Calculated surface energy and work function of films with (010) faces

Using VASP 6.6.1 at the PBEsol level, the surface energy and work function were obtained for 12 films with (010) faces. They are listed below.

\begin{tabular}{lrrrr}
\hline
crystal & crystal structure & film & surface energy (J/m²) & work function (eV) \\
\hline
HfWO4(010) & Pmmm & 10.3 Å & 1.2 & 5.5 \\
NiCu2Pt(010) & C2/m & 5.3 Å & 2.3 & 4.9 \\
Ta2W2Mo(010) & Fmm2 & 6.8 Å & 3.2 & 4.9 \\
TaNb(010) & Cmmm & 13.9 Å & 2.4 & 4.7 \\
VNiTe4(010) & P2\_1/m & 5.4 Å & 0.6 & 4.6 \\
Ga(010) & Cmce & 11.5 Å & 1.0 & 4.6 \\
WSiGe(010) & Pmmn & 16.0 Å & 2.2 & 4.5 \\
TiMoP2(010) & Imm2 & 4.9 Å & 2.8 & 4.4 \\
NbAl(010) & Cmmm & 6.4 Å & 2.0 & 4.2 \\
InAgSn(010) & Amm2 & 6.9 Å & 0.6 & 4.2 \\
MgSb2(010) & P2\_1/m & 6.1 Å & 0.5 & 4.1 \\
HfTaSi(010) & Pnma & 7.2 Å & 2.8 & 3.9 \\
\hline
\end{tabular}

The largest work function belongs to HfWO4(010) (5.5 eV) and the smallest to HfTaSi(010) (3.9 eV). No clear link between the work function and the surface energy can be seen here. Crystals that contain tungsten (3 of them) have an average work function of 5.0 eV, and the others one of 4.4 eV.